This table covers 14 crystals that contain calcium. Their density and volume per atom come from PET-OMat-S calculations run in UPET 0.3.1. Of the quantities shown, the mean atomic mass is the one set by the formula alone.

```
crystal,density (g/cm³),mean atomic mass (u),volume per atom (Å³)
CaTiCd4Sb4 (P2/m),6.174,102.5,27.56
Sr2Ca2Bi2O (Imm2),5.432,98.5,30.10
Ca3BiN (Pm-3m),4.789,68.6,23.80
CaGa2As2 (R-3m),4.611,65.9,23.72
Sr2Ca2LiGaAs4 (Cm),3.953,63.2,26.54
CaAl2Ge2 (P-3m1),3.624,47.9,21.93
CaTi2PbSO5 (Amm2),4.987,45.5,15.15
CaTi2S4 (P2/m),3.105,37.7,20.17
CaZrCo2O6 (P4/mmm),5.662,34.5,10.12
CaMoO4 (I4_1/a),4.119,33.3,13.44
CaMn4Cu3O12 (Im-3),5.287,32.1,10.09
CaZrC4 (C2/m),3.792,29.9,13.09
CaHfH6 (R-3m),6.046,28.1,7.71
CaCO3 (R-3c),2.615,20.0,12.71
```

At 30.10 Å³, the volume per atom of Sr2Ca2Bi2O is the largest in the set, and at 7.71 Å³, that of CaHfH6 is the smallest. Where the mean atomic mass is higher, the volume per atom is usually larger too. Compare CaZrCo2O6 with CaZrC4: the mean atomic mass is 34.5 u against 29.9 u, while the volume per atom is 10.12 Å³ against 13.09 Å³, so CaZrCo2O6 has the smaller volume per atom despite the higher mean atomic mass.